Crystals that contain molybdenum: calculated density, c-axis product of resistivity and mean free path, c-axis Drude plasma energy and c-axis phonon-limited resistivity at 300 K

I ran r2SCAN calculations in the unnamed plane-wave code for 9 crystals that contain molybdenum, and the table gives the resulting density, c-axis product of resistivity and mean free path, c-axis Drude plasma energy and c-axis phonon-limited resistivity at 300 K.

```
crystal,structure,density (g/cm³),c-axis product of resistivity and mean free path (×10⁻¹⁶ Ω m²),c-axis Drude plasma energy (eV),c-axis phonon-limited resistivity at 300 K (μΩ cm)
NbWMo2,P4/mmm,12.015,8.194,7.54,4.25
WMo2,P4/mmm,13.226,7.097,7.61,6.63
Rh2WMo,P4/mmm,13.846,9.099,6.59,7.82
WMoSiGe,P3m1,10.324,13.860,4.26,11.69
TaWMoAs3,R3,11.461,9.010,5.40,14.37
TiMo2,I4/mmm,8.455,14.780,4.41,18.73
MoN,WC type,9.063,4.610,8.55,20.10
Al2Mo,P4/mmm,4.375,17.489,3.65,23.42
Zr3Mo2,R-3m,7.852,9.112,4.61,38.86
```

The density ranged from 4.375 g/cm³ for Al2Mo up to 13.846 g/cm³ for Rh2WMo. The density and the c-axis phonon-limited resistivity at 300 K tended to move in opposite directions: where the density was higher, the c-axis phonon-limited resistivity at 300 K was mostly lower. Rh2WMo and NbWMo2 did not fit this. The density of Rh2WMo was higher (13.846 g/cm³ against 12.015 g/cm³), but its c-axis phonon-limited resistivity at 300 K was higher, 7.82 μΩ cm against 4.25 μΩ cm.